Calculated formation energy and volume per atom of crystals that contain hafnium

Below are 10 crystals that contain hafnium. The formation energy and volume per atom shown for them are PBEsol results from GPAW. Keep in mind that the mean atomic mass is not computed. It is fixed by the formula.

```
crystal,mean atomic mass (u),formation energy (eV/atom),volume per atom (Å³)
ZrHf3O8 (P2/m),62.9,-3.498,12.6
Ba3HfTi2O9 (P4mm),55.3,-3.244,13.3
Sr2HfMnO6 (P4/mmm),50.5,-2.804,12.5
HfTaN2 (P4/mmm),96.9,-1.461,10.9
ZrHfSiGeS2 (P-4m2),72.4,-1.267,16.7
Hf3PbSe8 (Cmmm),114.5,-0.862,26.8
HfTa2Si4Ge2 (C222),88.7,-0.523,15.3
ZrHfRe4 (P6_3mc),169.1,-0.361,17.0
HfTiV2Mo8 (Pmm2),91.3,0.143,16.4
HfSiGe2 (R3m),88.0,0.352,24.3
```

Hf3PbSe8 has the largest volume per atom here, 26.8 Å³. HfTaN2 has the smallest, 10.9 Å³. Put the formation energy next to the volume per atom. Where the formation energy is higher, the volume per atom is mostly larger as well. Compare HfTiV2Mo8 with Hf3PbSe8. The formation energy is 0.143 eV/atom for HfTiV2Mo8 and -0.862 eV/atom for Hf3PbSe8. The volume per atom is 16.4 Å³ for HfTiV2Mo8 and 26.8 Å³ for Hf3PbSe8. So here the trend breaks, since the volume per atom of HfTiV2Mo8 is smaller. Group the crystals. The 3 that contain oxygen have a mean volume per atom of 12.8 Å³. The remaining ones have a mean of 18.2 Å³. One caveat: these calculations say nothing about whether each crystal can be made. Some are only known on paper.